# Crystals of space group Imm2: calculated minimum direct gap, volume per atom, formation energy and density

Here I report calculated minimum direct gap, volume per atom, formation energy and density for 12 crystals of space group Imm2. All values come from PBE calculations carried out in CP2K.

```json
[
  {"crystal": "BaCaZr2O6", "minimum direct gap (eV)": 3.70, "volume per atom (Å³)": 14.434, "formation energy (eV/atom)": -3.260, "density (g/cm³)": 5.2},
  {"crystal": "NaLaZr2O6", "minimum direct gap (eV)": 3.76, "volume per atom (Å³)": 13.776, "formation energy (eV/atom)": -3.169, "density (g/cm³)": 5.3},
  {"crystal": "ZrSiO4", "minimum direct gap (eV)": 4.97, "volume per atom (Å³)": 24.367, "formation energy (eV/atom)": -2.950, "density (g/cm³)": 2.1},
  {"crystal": "ZrAl2PbO6", "minimum direct gap (eV)": 3.16, "volume per atom (Å³)": 10.948, "formation energy (eV/atom)": -2.570, "density (g/cm³)": 6.8},
  {"crystal": "YScAlN3", "minimum direct gap (eV)": 1.16, "volume per atom (Å³)": 11.777, "formation energy (eV/atom)": -1.478, "density (g/cm³)": 4.8},
  {"crystal": "Ca6SiGeO2", "minimum direct gap (eV)": 0.17, "volume per atom (Å³)": 21.471, "formation energy (eV/atom)": -1.474, "density (g/cm³)": 2.9},
  {"crystal": "Zn3Se2S", "minimum direct gap (eV)": 1.32, "volume per atom (Å³)": 22.560, "formation energy (eV/atom)": -0.776, "density (g/cm³)": 4.7},
  {"crystal": "Cd7Te2Se2S3", "minimum direct gap (eV)": 0.32, "volume per atom (Å³)": 29.994, "formation energy (eV/atom)": -0.590, "density (g/cm³)": 5.1},
  {"crystal": "Al2Ga3As3P2", "minimum direct gap (eV)": 1.17, "volume per atom (Å³)": 22.593, "formation energy (eV/atom)": -0.447, "density (g/cm³)": 4.0},
  {"crystal": "Zn3Cd4Te7", "minimum direct gap (eV)": 0.63, "volume per atom (Å³)": 33.468, "formation energy (eV/atom)": -0.446, "density (g/cm³)": 5.5},
  {"crystal": "AlGaInP3", "minimum direct gap (eV)": 1.34, "volume per atom (Å³)": 22.715, "formation energy (eV/atom)": -0.432, "density (g/cm³)": 3.7},
  {"crystal": "Si7Sn3", "minimum direct gap (eV)": 0.45, "volume per atom (Å³)": 24.699, "formation energy (eV/atom)": 0.145, "density (g/cm³)": 3.7}
]
```

I find the highest formation energy for Si7Sn3 and the lowest for BaCaZr2O6, at 0.145 eV/atom and -3.260 eV/atom respectively. In general, the volume per atom is larger where the formation energy is higher, although the trend is not strict.

An exception: ZrAl2PbO6 has a higher formation energy than BaCaZr2O6 (-2.570 eV/atom against -3.260 eV/atom), yet its volume per atom of 10.948 Å³ is smaller than the 14.434 Å³ of BaCaZr2O6. Likewise, the formation energy of Ca6SiGeO2 (-1.474 eV/atom) is higher than that of ZrSiO4 (-2.950 eV/atom), while the volume per atom of Ca6SiGeO2 (21.471 Å³) is smaller than that of ZrSiO4 (24.367 Å³).